## A comparison of crystals that contain germanium by densities of states near the Fermi level

For this report I calculated the densities of states near the Fermi level of 14 crystals that contain germanium with LDA, using FLEUR MaX-R8.1, and the results are collected in the table. The crystal structures used here had already been relaxed with rev-vdW-DF2. I added the mean atomic mass for comparison. It is taken from the formula and is not an output of the calculations.

```
crystal	mean atomic mass (u)	DOS within 0.2 eV of the Fermi level (states/eV per atom)
CuGe2SnTe5 (P3m1)	107	0.61
GeTeSe (P3m1)	93	0.56
Zr2Ge2SnC (P3m1)	76	0.56
Cr2Ge2O5 (P-3m1)	37	0.54
Ge2SnPbTe5 (P3m1)	123	0.51
Ga2Ge2Te5 (P-3m1)	103	0.39
GaInGe2Te5 (P3m1)	108	0.37
GaGe2SbTe5 (R3m)	108	0.33
GePb4C3 (P3m1)	117	0.29
Ge2Pb5C3 (P3m1)	122	0.29
Ga2Ge2Se5 (P-3m1)	76	0.19
Ga2GeS4 (R-3m)	49	0.15
GeSe (NiAs type)	76	0.14
Ga2Ge2S5 (P-3m1)	49	0.11
```

At the top of the range for density of states near the Fermi level is CuGe2SnTe5 with 0.61 states/eV per atom, and at the bottom is Ga2Ge2S5 with 0.11 states/eV per atom. Comparing the mean atomic mass with the density of states near the Fermi level, I did not see a consistent pattern in these crystals. The mean density of states near the Fermi level is 0.56 states/eV per atom among the 3 crystals that contain tin and 0.31 states/eV per atom among those that do not.